Computed band gap, ionisation energy and mean nearest-neighbour distance for films that contain platinum

The following table contains calculated band gap, ionisation energy and mean nearest-neighbour distance for 9 films that contain platinum. The calculations were done with PBEsol in GPAW.

\begin{tabular}{lrrrrr}
\hline
crystal & crystal structure & film & band gap (eV) & ionisation energy (eV) & mean nearest-neighbour distance (Å) \\
\hline
Cs2PtBr6(110) & Fm-3m & 3.8 Å & 1.8 & 6.3 & 2.72 \\
PtF4(100) & Fdd2 & 13.9 Å & 0.9 & 8.6 & 1.90 \\
PdPtSe2S2(001) & P2\_1/c & 5.6 Å & 0.7 & 5.2 & 2.28 \\
PtS(101) & P4\_2/mmc & 12.1 Å & 0.4 & 5.4 & 2.27 \\
PtTe2(10-10) & CdI2 type & 3.5 Å & 0.4 & 4.7 & 2.61 \\
K2PtC2(11-20) & P-3m1 & 7.6 Å & 0.4 & 2.8 & 2.02 \\
Hf2NiPtGe2(11-20) & R3m & 4.2 Å & 0.2 & 4.1 & 2.45 \\
PdPtTe4(001) & P2\_1/c & 6.6 Å & 0.2 & 4.9 & 2.67 \\
PdPtSe4(010) & P2\_1/c & 11.8 Å & 0.1 & 4.6 & 2.39 \\
\hline
\end{tabular}

- The ionisation energy ranges from 2.8 eV for K2PtC2(11-20) to 8.6 eV for PtF4(100).
- Looking at the band gaps and ionisation energies together, a larger band gap is mostly accompanied by a higher ionisation energy.
- The tendency does not hold for K2PtC2(11-20) and PdPtTe4(001). The band gap of K2PtC2(11-20) is larger (0.4 eV, against 0.2 eV for PdPtTe4(001)). Its ionisation energy is lower (2.8 eV, against 4.9 eV).